Below are the density, elastic constant C11 and elastic constant C44 of 16 crystals that contain cerium, all computed with MACE-MPA-0 using MACE.

```
crystal             density (g/cm³)  C11 (GPa)  C44 (GPa)
LaCeCl6 (P-6)                   3.8      50.90       25.6
CeYO3 (P3m1)                    6.3     194.31       62.9
LaCeBr6 (P-6)                   5.0      33.31       22.5
CeZr3 (Cu3Au type)              7.0      80.33       37.5
CeAsO (P4/nmm)                  7.2     173.44       54.5
LaCeH6 (R-3m)                   5.7     164.71       38.9
Ce2AlRuO6 (P4/mmm)              7.2     272.62       46.3
CeY2H9 (P-3m1)                  5.0     209.34       40.4
CeGd2O3 (I-4m2)                 7.1     106.78       28.2
LaCeTeO2 (I4mm)                 6.7     135.61       30.2
SrCeO3 (P3m1)                   5.8     144.60       52.1
LaCeO3 (P3m1)                   6.8     163.83       46.6
CeTiSO2 (P4/mmm)                5.7     274.67       18.1
Ce2CuO4 (I4/mmm)                7.2     245.45       33.7
CeScO3 (P3m1)                   5.7     160.42       61.1
CeB5C (P4mm)                    5.1     445.09       80.6
```

Ce2AlRuO6 and CeGd2O3 have nearly the same density (7.2 g/cm³ and 7.1 g/cm³) but clearly different elastic constant C11: 272.62 GPa against 106.78 GPa. No clear trend connects density with elastic constant C11 in this table.